**Formation energy and volume per atom of crystals of three elements**

The table lists formation energy and volume per atom for 14 crystals of three elements, calculated with PBE in CP2K.

```
crystal   structure  formation energy (eV/atom)  volume per atom (Å³)
GePb6C5          Cm                        1.29                21.575
SiGeSn2        Pmm2                        0.14                29.160
Hg2TeS       P4/mmm                        0.05                25.872
Rb2PdC2       P-3m1                        0.00                27.538
In8CuAg3       C222                       -0.03                22.856
HfW4C5        P-6m2                       -0.21                10.818
NbWSi4       P2_1/m                       -0.37                14.219
YTaSi2       Pmc2_1                       -0.54                17.902
PdPtSi2      Pmc2_1                       -0.58                15.270
HfMo5N6        C2/m                       -0.64                10.457
MgCd7O8          Pm                       -1.19                16.577
Na3NbO8       I-42m                       -1.33                13.197
WGeO4        Pmn2_1                       -1.67                10.606
HfTiO4     P2_12_12                       -3.29                11.373
```

Volume per atom ranges from 10.457 Å³ for HfMo5N6 to 29.160 Å³ for SiGeSn2. Crystals with a higher formation energy mostly have a larger volume per atom as well. The tendency does not hold for HfW4C5 and MgCd7O8. Although the formation energy of HfW4C5 (-0.21 eV/atom) is higher than that of MgCd7O8 (-1.19 eV/atom), its volume per atom (10.818 Å³) is smaller than that of MgCd7O8 (16.577 Å³). Mean volume per atom: 10.883 Å³ for the 3 crystals that contain hafnium, 19.525 Å³ for the rest.